The density and mean nearest-neighbour distance of 15 crystals of space group Pnnm are shown below. They were computed with MACE at the MACE-MPA-0+D3(BJ) level. The mean atomic mass comes from the formula alone, not from the calculations.

```
crystal	density (g/cm³)	mean atomic mass (u)	mean nearest-neighbour distance (Å)
CaCl2	2.246	37.0	2.7320
CaLi4B2O6	2.376	14.3	1.6353
Al2SiO5	3.094	20.3	1.7107
CaBr2	3.478	66.6	2.8792
AlHO2	3.561	15.0	1.3858
P2TeO8	3.885	28.9	1.5847
InS	5.215	73.4	2.5280
AlGaCu2O4	5.627	36.0	1.8844
AlInCu2O4	5.769	41.6	1.8991
La4Te3N2	6.112	107.4	2.6717
InSe	6.207	96.9	2.6613
RuP2	6.305	54.3	2.2628
La4N2O3	6.809	70.2	2.3981
RuAs2	8.370	83.6	2.4325
OsAs2	11.232	113.4	2.4314
```

Crystals with a higher mean atomic mass mostly have a larger mean nearest-neighbour distance as well. The tendency does not hold for OsAs2 and CaBr2. The mean atomic mass of OsAs2 is higher: 113.4 u against 66.6 u. But its mean nearest-neighbour distance is smaller: 2.4314 Å against 2.8792 Å.